Consider the following 6 crystals of space group Pnma. Their band gap and formation energy were calculated using VASP 6.6.1 at the PBE level, and the results are given in the table. The mean atomic mass is not a result of the calculations. It follows directly from the chemical formula.

```json
[
  {"crystal": "NaCdAsO4", "mean atomic mass (u)": 39, "band gap (eV)": 2.1, "formation energy (eV/atom)": -1.466},
  {"crystal": "GaInO3", "mean atomic mass (u)": 47, "band gap (eV)": 1.5, "formation energy (eV/atom)": -1.639},
  {"crystal": "CdSnO3", "mean atomic mass (u)": 56, "band gap (eV)": 0.7, "formation energy (eV/atom)": -1.397},
  {"crystal": "YCu", "mean atomic mass (u)": 76, "band gap (eV)": 0.0, "formation energy (eV/atom)": -0.267},
  {"crystal": "Ni3Sn2", "mean atomic mass (u)": 83, "band gap (eV)": 0.0, "formation energy (eV/atom)": -0.264},
  {"crystal": "SrI2", "mean atomic mass (u)": 114, "band gap (eV)": 3.8, "formation energy (eV/atom)": -1.839}
]
```

The highest formation energy in the table belongs to Ni3Sn2, at -0.264 eV/atom, and the lowest to SrI2, at -1.839 eV/atom. The formation energy and the band gap broadly move in opposite directions: the crystals with a higher formation energy are, for the most part, those with a smaller band gap. This does not hold for every pair. Although the formation energy of NaCdAsO4 (-1.466 eV/atom) is higher than that of GaInO3 (-1.639 eV/atom), the band gap of NaCdAsO4 is larger: 2.1 eV against 1.5 eV. Splitting the table, the mean formation energy is -1.501 eV/atom for the 3 crystals that contain oxygen and -0.790 eV/atom for the remaining ones.